### Shear modulus, elastic constant C13 and density in a set of crystals of space group P3m1 that contain sulfur

We calculated the shear modulus, elastic constant C13 and density of 11 crystals of space group P3m1 that contain sulfur with PET-MAD-S 1.6 in UPET, and the table collects the results.

```
crystal     shear modulus (GPa)  C13 (GPa)  density (g/cm³)
Hg4TeSe2S                 13.27      31.54             7.69
Hg2TeS                    13.41      30.29             7.59
Hg6TeSe2S3                13.61      34.27             7.62
Hg4TeSeS2                 14.11      32.92             7.61
Cd2HgTeS2                 14.90      32.54             5.96
Cd4TeSe2S                 15.39      33.44             5.42
LiInS2                    15.55      19.49             3.38
MgCd5Se3S3                15.89      38.58             4.79
LiGaS2                    19.44      20.02             2.92
Zn4TeSe2S                 28.80      33.82             5.15
Nb4CS3                    89.92     141.90             6.73
```

A higher shear modulus tends to go with a lower density in this table. The tendency does not hold for Nb4CS3 and LiInS2. Although Nb4CS3 has the higher shear modulus, 89.92 GPa compared with 15.55 GPa, its density of 6.73 g/cm³ is higher than the 3.38 g/cm³ of LiInS2. Replacing one element by the next one down its group lowers the shear modulus each time: Zn4TeSe2S 28.80 GPa, Cd4TeSe2S 15.39 GPa, Hg4TeSe2S 13.27 GPa.